# Crystals that contain silicon: minimum direct gaps

I calculated the minimum direct gaps of 7 crystals that contain silicon with TPSS, running VASP, and set out the values in the table below. The atomic positions and cell shapes are those obtained by an earlier relaxation with PBEsol. The column of mean atomic masses stands apart from the others: its values follow from the composition alone.

```json
[
  {"crystal": "SiO2 (I4_1/amd)", "mean atomic mass (u)": 20.03, "minimum direct gap (eV)": 7.041},
  {"crystal": "Si3Ge3N8 (Pm)", "mean atomic mass (u)": 29.59, "minimum direct gap (eV)": 3.523},
  {"crystal": "SiC (R3m)", "mean atomic mass (u)": 20.05, "minimum direct gap (eV)": 2.906},
  {"crystal": "TiSi5N8 (I-4)", "mean atomic mass (u)": 21.45, "minimum direct gap (eV)": 2.844},
  {"crystal": "TiSiN2O (Cc)", "mean atomic mass (u)": 23.99, "minimum direct gap (eV)": 2.595},
  {"crystal": "Si2GeSnO8 (Pm)", "mean atomic mass (u)": 31.29, "minimum direct gap (eV)": 2.505},
  {"crystal": "Si4Ge (R-3m)", "mean atomic mass (u)": 36.99, "minimum direct gap (eV)": 1.425}
]
```

No crystal in the table exceeds SiO2 in minimum direct gap (7.041 eV), and none falls below Si4Ge (1.425 eV). There is a tendency, though not a strict one, for the minimum direct gap to decrease as the mean atomic mass increases. Consider Si3Ge3N8 and TiSi5N8. The mean atomic mass is 29.59 u for Si3Ge3N8 and 21.45 u for TiSi5N8, so Si3Ge3N8 has the higher mean atomic mass. Its minimum direct gap, however, is larger: 3.523 eV, as against 2.844 eV. I find SiO2 and SiC almost equal in mean atomic mass (20.03 u and 20.05 u), yet far apart in minimum direct gap (7.041 eV and 2.906 eV).